Below you'll find the effective electron mass, formation energy and minimum direct gap of 9 crystals that contain tellurium. Everything was calculated in VASP at the HSE06 level.

```
crystal              electron mass (mₑ)  formation energy (eV/atom)  minimum direct gap (eV)
GeTe2 (P4_12_12)                    0.5                       0.005                    1.759
KLiMgTe2 (I-4m2)                    0.2                      −1.169                    3.188
NaAlTe2 (I-42d)                     0.2                      −0.821                    3.110
Ga2Cu2TeS3 (C2)                     0.2                      −0.609                    1.837
Ag2HgSiTe3O (Cm)                    0.2                      −0.437                    1.330
Ag2HgSiTe3S (Cm)                    0.1                      −0.252                    1.117
AlCdAgTe3 (Cm)                      0.1                      −0.507                    1.294
AlGa3Ag4Te8 (C2)                    0.1                      −0.427                    1.346
Ag2SnTe2Se (Cmc2_1)                 0.1                      −0.249                    0.639
```

- Of all the crystals listed, KLiMgTe2 comes out with the largest minimum direct gap, 3.188 eV, while Ag2SnTe2Se has the smallest, 0.639 eV.
- There's a general trend here: the larger the minimum direct gap, the larger the effective electron mass, more or less.
- KLiMgTe2 and GeTe2 don't follow the trend. The minimum direct gap of KLiMgTe2 is 3.188 eV, that of GeTe2 1.759 eV, yet KLiMgTe2 has the smaller effective electron mass: 0.2 mₑ against 0.5 mₑ.
- Take the 5 crystals that contain silver: mean minimum direct gap 1.145 eV. The others: mean minimum direct gap 2.474 eV.